# Data memo: densities of states near the Fermi level of crystals that contain ruthenium

The table lists the densities of states near the Fermi level of 8 crystals that contain ruthenium, calculated with r2SCAN in GPAW 26.7.0. The mean atomic mass is given for reference. It comes from the formula, not from the calculations.

| crystal | mean atomic mass (u) | DOS within 0.2 eV of the Fermi level (states/eV per atom) |
|---|---|---|
| HfTiRu4Si4 (P4/mmm) | 74 | 0.41 |
| RhRu2 (C2/c) | 102 | 0.87 |
| Al4CoPtRu2 (Cmmm) | 71 | 0.35 |
| Ru5Mo3 (Pmm2) | 99 | 1.00 |
| RuBiO3 (R3c) | 72 | 0.61 |
| TaCo3Ru3Mo (P4mm) | 95 | 0.78 |
| KLaRu2O6 (I-42m) | 48 | 0.27 |
| RhRu5 (C2/m) | 101 | 1.03 |

The extremes of density of states near the Fermi level are 1.03 states/eV per atom for RhRu5 and 0.27 states/eV per atom for KLaRu2O6. The mean atomic mass and the density of states near the Fermi level tend to rise together. Where the mean atomic mass is higher, the density of states near the Fermi level is mostly higher. Compare HfTiRu4Si4 and RuBiO3. The mean atomic mass is 74 u for HfTiRu4Si4 and 72 u for RuBiO3, and the density of states near the Fermi level is 0.41 states/eV per atom for HfTiRu4Si4 and 0.61 states/eV per atom for RuBiO3. The crystal with the higher mean atomic mass thus has the lower density of states near the Fermi level, against the tendency.